Computed elastic constant C11, maximum zone-centre phonon frequency without LO shift, elastic constant C33 and Young's modulus across crystals that contain strontium

For 8 crystals that contain strontium, the elastic constant C11, maximum zone-centre phonon frequency without LO shift, elastic constant C33 and Young's modulus were calculated with PET-OMat-S using UPET 0.3.1. The results are given below.

\begin{tabular}{lrrrrr}
\hline
crystal & structure & C11 (GPa) & max. phonon at Γ, no LO shift (cm⁻¹) & C33 (GPa) & Young's modulus (GPa) \\
\hline
SrZrPd2As2 & R3m & 132.17 & 225.8 & 89.3 & 63.47 \\
Sr3Te2Se & P-6m2 & 56.03 & 165.6 & 73.9 & 48.81 \\
SrCoAgAs2 & P4/nmm & 126.49 & 250.3 & 127.9 & 97.33 \\
RbSr3AsSe2 & P4/mmm & 58.74 & 178.0 & 92.1 & 38.83 \\
SrCoCO2 & P4/mmm & 190.73 & 437.2 & 400.0 & 102.00 \\
SrMgTeSe & R3m & 64.95 & 228.4 & 74.0 & 52.25 \\
Sr3BiP & P-6m2 & 33.15 & 226.4 & 53.6 & 15.56 \\
Sr2FeOsO6 & P4/mmm & 246.19 & 732.5 & 253.9 & 187.70 \\
\hline
\end{tabular}

- The elastic constant C33 and the elastic constant C11 generally rise together across the table.
- The tendency does not hold for SrCoAgAs2 and SrZrPd2As2. Although SrCoAgAs2 has the higher elastic constant C33, 127.9 GPa compared with 89.3 GPa, its elastic constant C11 of 126.49 GPa is lower than the 132.17 GPa of SrZrPd2As2.
- The 3 crystals that contain selenium have a mean elastic constant C33 of 80.0 GPa, the others one of 184.9 GPa.
- Of the crystals listed, SrCoCO2 has the highest elastic constant C33 (400.0 GPa) and Sr3BiP the lowest elastic constant C33 (53.6 GPa).